Crystals of space group I4/mmm: density and Debye temperature

Below are the density and Debye temperature of 9 crystals of space group I4/mmm. None of these values is measured: each was calculated with r2SCAN, using the unnamed plane-wave code.

| crystal | density (g/cm³) | elastic Debye temperature (K) |
|---|---|---|
| CuPt8 | 20.094 | 271 |
| Pt5Rh3 | 18.137 | 316 |
| ThOs2Ge2 | 13.685 | 311 |
| Cu5Ag3 | 9.707 | 299 |
| Al2Ni5Pt | 9.613 | 478 |
| Zr2HfCN2 | 9.084 | 642 |
| Ti3Ru2 | 7.750 | 492 |
| ThAl8Cu4 | 5.814 | 427 |
| YSc2N3 | 4.859 | 777 |

YSc2N3 has the highest Debye temperature in the table, at 777 K, whereas the lowest Debye temperature belongs to CuPt8, at 271 K. On the whole, the Debye temperature is lower where the density is higher. Compare Pt5Rh3 with Cu5Ag3: Pt5Rh3 has the higher density (18.137 g/cm³ against 9.707 g/cm³) but the higher Debye temperature (316 K against 299 K). A further exception is Zr2HfCN2 compared with ThAl8Cu4: Zr2HfCN2 has the higher density (9.084 g/cm³ against 5.814 g/cm³), yet its Debye temperature is higher (642 K against 427 K). Of the crystals in the table, 3 contain copper. Their mean Debye temperature is 332 K, whereas that of the rest is 503 K.